**Table of defect formation energy, density of states near the Fermi level and maximum shift of a host atom for point defects in crystals that contain aluminium**

The table below lists the defect formation energy, density of states near the Fermi level and maximum shift of a host atom of 11 point defects in crystals that contain aluminium, calculated with PBEsol in the unnamed code.

| crystal | crystal structure | defect | defect formation energy (eV) | DOS within 0.4 eV of the Fermi level (states/eV per atom) | max. shift of a host atom (Å) |
|---|---|---|---|---|---|
| AlFe3 | Cu3Au type | Fe-on-Al antisite, cell of 32 atoms | 1.0 | 0.88 | 0.00 |
| Ti6Al5Ga | C2/m | Ga-on-Al antisite (site 1 of 3), cell of 36 atoms | -0.2 | 0.84 | 0.03 |
| TiAlPt2 | P4/mmm | Al-on-Ti antisite, −1% biaxial strain in the (001) plane, cell of 48 atoms | 0.5 | 0.65 | 0.05 |
| AlW2N | P6_3/mmc | W vacancy, cell of 31 atoms | 0.2 | 0.56 | 0.10 |
| Al3Ni | Cmmm | Ni vacancy, cell of 47 atoms | 1.6 | 0.41 | 0.10 |
| Al7Cu | P2/m | Cu vacancy, cell of 31 atoms | 0.7 | 0.39 | 0.11 |
| Al2CuAg | Pmmm | Ag vacancy, cell of 31 atoms | 0.3 | 0.31 | 0.15 |
| Al8Mo3 | C2/m | Mo vacancy (12-fold site), cell of 32 atoms | 0.8 | 0.25 | 0.15 |
| La6MgAl | P4/mmm | Al vacancy, cell of 31 atoms | 2.4 | 1.36 | 0.17 |
| Al5Cu4Ag | Cm | Al-on-Cu antisite (next to 7 Al and 4 Cu), cell of 30 atoms | 1.1 | 0.23 | 0.19 |
| Sr4AlMoO8 | Cmmm | Al interstitial, cell of 29 atoms | 2.3 | 0.15 | 0.52 |

Of all the crystals listed, the Al vacancy in La6MgAl comes out with the highest density of states near the Fermi level (1.36 states/eV per atom), while the Al interstitial in Sr4AlMoO8 has the lowest (0.15 states/eV per atom). The density of states near the Fermi level mostly falls as the maximum shift of a host atom rises. The Al vacancy in La6MgAl does not fit this tendency. Its maximum shift of a host atom is larger than that of the Ni vacancy in Al3Ni (0.17 Å against 0.10 Å), yet its density of states near the Fermi level is higher (1.36 states/eV per atom against 0.41 states/eV per atom). Splitting the table helps here: 3 crystals contain copper, with a mean density of states near the Fermi level of 0.31 states/eV per atom, against 0.64 states/eV per atom for the others. Defect energies are given for neutral defects, with atoms exchanged with the pure elements.